Crystals of four elements: density of states near the Fermi level and mean nearest-neighbour distance

The table lists the density of states near the Fermi level and mean nearest-neighbour distance of 9 crystals of four elements. All values were calculated with LDA in VASP 6.6.1.

| crystal | DOS within 0.2 eV of the Fermi level (states/eV per atom) | mean nearest-neighbour distance (Å) |
|---|---|---|
| NbAgIrMo (Pmm2) | 0.8 | 2.764 |
| AlAuPbAs2 (Pmmm) | 0.3 | 2.668 |
| LiAlPbAs2 (Pmmm) | 0.5 | 2.608 |
| PdPtIrSi3 (P4mm) | 0.6 | 2.587 |
| TiSnSe2S2 (P2/m) | 0.3 | 2.500 |
| NbWSe2S2 (P3m1) | 0.5 | 2.461 |
| Zr2MoC2N (P3m1) | 0.4 | 2.225 |
| Ta2WCN2 (Amm2) | 0.1 | 2.047 |
| CaRu2PbO6 (I-42m) | 0.8 | 2.037 |

The mean nearest-neighbour distance ranges from 2.037 Å for CaRu2PbO6 to 2.764 Å for NbAgIrMo. No clear link between the density of states near the Fermi level and the mean nearest-neighbour distance appears in this table.